Survey of crystals of three elements with respect to volume per atom, band gap and static permittivity

Listed below are 6 crystals of three elements together with their volume per atom, band gap and static permittivity. Each value is the result of a PBEsol calculation performed in the unnamed code.

```
crystal  structure  volume per atom (Å³)  band gap (eV)  static relative permittivity
BaTe2O6       Cmcm                  14.6            1.9                         34.28
Zr3SnO8       Immm                  12.6            2.5                         31.09
Al2InP3       P3m1                  22.0            1.2                         11.44
AlI3O9        P6_3                  13.7            3.1                          9.67
MgZnS2       P-4m2                  20.8            2.5                          7.86
Li3TaO4     Pmn2_1                  11.1            5.2                          6.46
```

At the two ends of the range in band gap are Al2InP3, with 1.2 eV, and Li3TaO4, with 5.2 eV. As a rule, the crystals whose band gap is larger are those whose volume per atom is smaller. The tendency is not without exceptions. The tendency does not hold for AlI3O9 and Zr3SnO8: with 3.1 eV the band gap of AlI3O9 is larger than the 2.5 eV of Zr3SnO8, while the volume per atom of AlI3O9, 13.7 Å³, is larger than that of Zr3SnO8, 12.6 Å³.